Density, mean nearest-neighbour distance and formation energy of crystals that contain germanium

The table below gives the density, mean nearest-neighbour distance and formation energy of 16 crystals that contain germanium, calculated with PET-OMat-S in UPET. The column for mean atomic mass needs no calculation, since the formula determines it.

| crystal | structure | density (g/cm³) | mean atomic mass (u) | mean nearest-neighbour distance (Å) | formation energy (eV/atom) |
|---|---|---|---|---|---|
| GeC7 | P-43m | 4.51 | 20 | 1.65 | 0.6901 |
| Zr2Si2GeSnN8 | Pm | 4.55 | 39 | 1.86 | -0.7309 |
| Si2Ge3SnN8 | Imm2 | 5.89 | 36 | 1.93 | -0.2693 |
| CdGePN | P3m1 | 5.09 | 58 | 2.07 | 0.0854 |
| SnGeSiC | Pmm2 | 5.10 | 58 | 2.13 | 0.4149 |
| Ni3Pd3SiGe2 | Pm | 9.10 | 74 | 2.39 | -0.4539 |
| AlGeP | P3m1 | 3.31 | 44 | 2.39 | -0.3629 |
| Pt6SiGe2 | P-6 | 15.91 | 149 | 2.48 | -0.4361 |
| Ti3CoPd2Ge3 | Amm2 | 7.70 | 70 | 2.49 | -0.6442 |
| Ti2Ag2SiGe | Pmn2_1 | 6.93 | 69 | 2.55 | -0.2686 |
| Co2NiIrGe4 | P4/mmm | 10.29 | 82 | 2.57 | -0.0158 |
| Ta3Si4Ge2 | C2 | 9.67 | 89 | 2.60 | -0.3663 |
| MoGe2 | Pnma | 8.27 | 80 | 2.62 | -0.0964 |
| ScGaGeSe4 | I-4m2 | 5.13 | 72 | 2.67 | -0.6916 |
| Au2Ge2Se5 | P-3m1 | 7.99 | 104 | 2.74 | -0.0538 |
| GeSn4Te5 | R-3m | 6.22 | 119 | 3.15 | -0.2495 |

The mean nearest-neighbour distance ranges from 1.65 Å for GeC7 to 3.15 Å for GeSn4Te5. In most cases, a crystal whose mean atomic mass is higher also has a larger mean nearest-neighbour distance. For Pt6SiGe2 and ScGaGeSe4, the relation is reversed. The mean atomic mass of Pt6SiGe2 is higher (149 u against 72 u), but its mean nearest-neighbour distance is smaller (2.48 Å against 2.67 Å).